# Calculated elastic constant C12 and minimum direct gap of crystals that contain sodium

Below are 9 crystals that contain sodium with their elastic constant C12 and minimum direct gap, each calculated with PBE using VASP.

```json
[
  {"crystal": "NaTi2BiO6", "structure": "P4mm", "C12 (GPa)": 34.5, "minimum direct gap (eV)": 2.42},
  {"crystal": "NaS", "structure": "P-62m", "C12 (GPa)": 19.6, "minimum direct gap (eV)": 1.70},
  {"crystal": "Cs2Na2PBr", "structure": "P4mm", "C12 (GPa)": 2.2, "minimum direct gap (eV)": 0.42},
  {"crystal": "NaLiLa2Se4", "structure": "P4/mmm", "C12 (GPa)": 23.1, "minimum direct gap (eV)": 0.70},
  {"crystal": "RbNaTa2O6", "structure": "P4/mmm", "C12 (GPa)": 81.8, "minimum direct gap (eV)": 2.30},
  {"crystal": "RbNaTiF6", "structure": "F-43m", "C12 (GPa)": 18.5, "minimum direct gap (eV)": 4.76},
  {"crystal": "CsNaCl2", "structure": "R-3m", "C12 (GPa)": 11.9, "minimum direct gap (eV)": 4.60},
  {"crystal": "NaAu3O2", "structure": "P-3m1", "C12 (GPa)": 19.7, "minimum direct gap (eV)": 1.53},
  {"crystal": "KNaTa2O6", "structure": "P4/mmm", "C12 (GPa)": 75.8, "minimum direct gap (eV)": 2.34}
]
```

In this table, RbNaTiF6 has the largest minimum direct gap, at 4.76 eV, and Cs2Na2PBr the smallest, at 0.42 eV. Across the table, the elastic constant C12 does not follow the minimum direct gap in any obvious way.